### Computed density of states near the Fermi level and work function of selected films that contain cobalt

The table below lists the density of states near the Fermi level and work function of 8 films that contain cobalt. All values were calculated with PW91 in VASP 6.6.1. We took the structures as relaxed with PBEsol and did not relax them again.

| crystal | crystal structure | film | DOS within 0.2 eV of the Fermi level (states/eV per atom) | work function (eV) |
|---|---|---|---|---|
| CoPtSi2(010) | Pmc2_1 | 5.9 Å | 0.472 | 4.76 |
| CoNiSiGe(100) | P2_1 | 13.5 Å | 0.526 | 4.62 |
| CoSi2(111) | fluorite | 6.1 Å | 0.562 | 5.14 |
| CaCoAgAs2(100) | I-4m2 | 4.1 Å | 0.616 | 4.64 |
| CoWSi(100) | Pnma | 6.0 Å | 0.715 | 4.60 |
| ZrCo2Si2(100) | I4/mmm | 7.4 Å | 0.999 | 4.53 |
| V2CoRuGe2(100) | Pmn2_1 | 9.4 Å | 1.050 | 4.65 |
| CoNi2Pt2(010) | Imm2 | 7.2 Å | 1.424 | 5.21 |

Sorting the table by work function does not bring the density of states near the Fermi level into any recognizable order. Although the work function of CaCoAgAs2(100) (4.64 eV) is close to that of V2CoRuGe2(100) (4.65 eV), their densities of states near the Fermi level differ clearly, at 0.616 states/eV per atom and 1.050 states/eV per atom. Of the crystals in the table, 5 contain silicon. Their mean density of states near the Fermi level is 0.655 states/eV per atom, while the others average 1.030 states/eV per atom.